Data for crystals of space group P-6m2: density of states near the Fermi level and Fermi velocity

The table lists the density of states near the Fermi level and Fermi velocity of 14 crystals of space group P-6m2, calculated with LDA (VWN) in FLEUR. The atomic positions and cell shapes come from an earlier relaxation with PBEsol. The mean atomic mass is not a calculated result. It follows from the chemical formula.

```json
[
  {"crystal": "InCu2Sb", "DOS within 0.2 eV of the Fermi level (states/eV per atom)": 0.30, "mean atomic mass (u)": 91, "mean Fermi velocity (×10⁵ m/s)": 10.1},
  {"crystal": "TiWC2", "DOS within 0.2 eV of the Fermi level (states/eV per atom)": 0.37, "mean atomic mass (u)": 64, "mean Fermi velocity (×10⁵ m/s)": 6.1},
  {"crystal": "TiMoC2", "DOS within 0.2 eV of the Fermi level (states/eV per atom)": 0.40, "mean atomic mass (u)": 42, "mean Fermi velocity (×10⁵ m/s)": 5.7},
  {"crystal": "TaWN2", "DOS within 0.2 eV of the Fermi level (states/eV per atom)": 0.41, "mean atomic mass (u)": 98, "mean Fermi velocity (×10⁵ m/s)": 5.5},
  {"crystal": "HfMoN2", "DOS within 0.2 eV of the Fermi level (states/eV per atom)": 0.42, "mean atomic mass (u)": 76, "mean Fermi velocity (×10⁵ m/s)": 5.0},
  {"crystal": "HfTaN2", "DOS within 0.2 eV of the Fermi level (states/eV per atom)": 0.32, "mean atomic mass (u)": 97, "mean Fermi velocity (×10⁵ m/s)": 5.0},
  {"crystal": "Ir3Mo", "DOS within 0.2 eV of the Fermi level (states/eV per atom)": 0.85, "mean atomic mass (u)": 168, "mean Fermi velocity (×10⁵ m/s)": 4.7},
  {"crystal": "Ru3Mo", "DOS within 0.2 eV of the Fermi level (states/eV per atom)": 0.95, "mean atomic mass (u)": 100, "mean Fermi velocity (×10⁵ m/s)": 4.7},
  {"crystal": "ZrTaN2", "DOS within 0.2 eV of the Fermi level (states/eV per atom)": 0.36, "mean atomic mass (u)": 75, "mean Fermi velocity (×10⁵ m/s)": 4.6},
  {"crystal": "ZrTiN2", "DOS within 0.2 eV of the Fermi level (states/eV per atom)": 0.27, "mean atomic mass (u)": 42, "mean Fermi velocity (×10⁵ m/s)": 4.3},
  {"crystal": "TiTaN2", "DOS within 0.2 eV of the Fermi level (states/eV per atom)": 0.44, "mean atomic mass (u)": 64, "mean Fermi velocity (×10⁵ m/s)": 3.9},
  {"crystal": "TiNbN2", "DOS within 0.2 eV of the Fermi level (states/eV per atom)": 0.45, "mean atomic mass (u)": 42, "mean Fermi velocity (×10⁵ m/s)": 3.7},
  {"crystal": "TaNbC2", "DOS within 0.2 eV of the Fermi level (states/eV per atom)": 0.81, "mean atomic mass (u)": 74, "mean Fermi velocity (×10⁵ m/s)": 3.6},
  {"crystal": "HfWN2", "DOS within 0.2 eV of the Fermi level (states/eV per atom)": 0.18, "mean atomic mass (u)": 98, "mean Fermi velocity (×10⁵ m/s)": 2.8}
]
```

- The Fermi velocity does not follow the density of states near the Fermi level in any consistent way here.
- The Fermi velocity increases steadily down the group: TiTaN2 3.9 ×10⁵ m/s, ZrTaN2 4.6 ×10⁵ m/s, HfTaN2 5.0 ×10⁵ m/s.
- Extremes of Fermi velocity: maximum 10.1 ×10⁵ m/s (InCu2Sb), minimum 2.8 ×10⁵ m/s (HfWN2).